# Table of formation energy, band gap on the k-point mesh and net spin moment per atom for crystals that contain phosphorus

This page collects calculated formation energy, band gap on the k-point mesh and net spin moment per atom for 11 crystals that contain phosphorus. The calculations used PBE+U in VASP 6.6.1. Zero stands for any gap under 0.1 eV. The mean atomic mass follows directly from each formula.

| crystal | structure | mean atomic mass (u) | formation energy (eV/atom) | gap on the k-point mesh (eV) | net moment per atom (μB) |
|---|---|---|---|---|---|
| SrGd2Pd6P6 | Immm | 82 | −0.911 | 0.0 | 0.000 |
| MnP3O9 | Cc | 22 | −2.518 | 1.6 | 0.308 |
| GdMn4P12 | Im-3 | 44 | −0.479 | 0.0 | 0.128 |
| NiAg2P2O7 | C2/c | 37 | −1.895 | 1.8 | 0.167 |
| V3WP4O20 | P2 | 28 | −2.468 | 0.0 | 0.036 |
| Mn2FeP2O8 | P2_1/c | 27 | −2.473 | 3.6 | 0.000 |
| GdPd9P5 | P6_3/mmc | 85 | −0.488 | 0.0 | 0.486 |
| CoAuPO4 | Cmcm | 50 | −1.585 | 0.3 | 0.000 |
| Mg2CrP2O9 | Iba2 | 22 | −2.734 | 0.9 | 0.143 |
| MnZnPO5 | C2/c | 29 | −2.291 | 0.6 | 0.500 |
| MnAgP2O7 | P2_1 | 31 | −2.250 | 0.8 | 0.364 |

Knowing the net spin moment per atom tells little about the band gap on the k-point mesh here.